Computed exciton binding energy and energy of the first bright exciton across crystals of two elements

None of the values below were measured. The exciton binding energy and energy of the first bright exciton of these 11 crystals of two elements were calculated with G0W0+BSE in VASP 6.6.1. These values rest on structures that had already been relaxed with a different method, r2SCAN. Unlike the other columns, the mean atomic mass needs no calculation, since the formula alone fixes it.

```
crystal  structure  binding energy of the lowest direct exciton (eV)  first bright exciton (eV)  mean atomic mass (u)
HfO2        Pca2_1                                             0.577                        5.9                  70.2
SiSe2        I-42d                                             0.283                        3.8                  62.0
GeO2        P3_121                                             0.751                        5.8                  34.9
SiS2         I-42d                                             0.352                        4.7                  30.7
CaF2      fluorite                                             1.320                        9.8                  26.0
MgF2        rutile                                             1.646                       10.1                  20.8
Al2O3       Cmc2_1                                             0.936                        6.3                  20.4
Al2O3         C2/m                                             0.718                        7.2                  20.4
MgO       P4_2/mnm                                             0.774                        5.3                  20.2
MgO           R-3m                                             0.803                        6.2                  20.2
NaN3          C2/m                                             3.765                        7.5                  16.3
```

As a rule, energy of the first bright exciton and exciton binding energy rise together in this table. The tendency has exceptions, among them HfO2 and MgO (P4_2/mnm). Although the energy of the first bright exciton of HfO2 is higher, at 5.9 eV against 5.3 eV, its exciton binding energy is smaller: 0.577 eV against 0.774 eV. The comparison of Al2O3 (C2/m) with MgO (R-3m) runs against the trend as well. Although Al2O3 (C2/m) has the higher energy of the first bright exciton (7.2 eV versus 6.2 eV), the exciton binding energy of Al2O3 (C2/m), at 0.718 eV, is smaller than the 0.803 eV found for MgO (R-3m). NaN3 tops the list for exciton binding energy with 3.765 eV, while SiSe2 comes last with 0.283 eV.